# Computed density of states near the Fermi level, volume per atom, Fermi velocity and density for crystals of two elements

Calculations with SCAN in GPAW 26.7.0 have now been completed for 12 crystals of two elements, and the table presents the resulting density of states near the Fermi level, volume per atom, Fermi velocity and density.

| crystal | DOS within 0.2 eV of the Fermi level (states/eV per atom) | volume per atom (Å³) | mean Fermi velocity (×10⁵ m/s) | density (g/cm³) |
|---|---|---|---|---|
| GeSn (P-3m1) | 0.2 | 28.6 | 4.597 | 5.5 |
| SnAs (rock salt) | 0.3 | 23.7 | 15.040 | 6.8 |
| In2Au (antifluorite) | 0.3 | 22.7 | 12.587 | 10.4 |
| YS (rock salt) | 0.4 | 21.0 | 8.941 | 4.8 |
| LuAu (CsCl type) | 0.4 | 20.8 | 8.254 | 14.8 |
| AlAg (CsCl type) | 0.4 | 16.0 | 8.629 | 7.0 |
| WAs (I4_1md) | 0.6 | 15.8 | 4.586 | 13.6 |
| RhRu (P-3m1) | 1.0 | 13.6 | 4.765 | 12.5 |
| IrRu (P-3m1) | 0.8 | 13.6 | 5.679 | 17.9 |
| FeRh (CsCl type) | 0.8 | 13.4 | 3.260 | 9.9 |
| AlCo3 (Cu3Au type) | 0.4 | 11.5 | 3.173 | 7.3 |
| MnFe (WC type) | 1.1 | 10.1 | 3.564 | 9.1 |

At the upper end of the range, GeSn reaches a volume per atom of 28.6 Å³. At the lower end stands MnFe, with 10.1 Å³. Where the density of states near the Fermi level is higher, the volume per atom is usually smaller. This does not hold for WAs and AlCo3. The density of states near the Fermi level is 0.6 states/eV per atom for WAs and 0.4 states/eV per atom for AlCo3, while the volume per atom is 15.8 Å³ and 11.5 Å³, so the volume per atom of WAs is larger.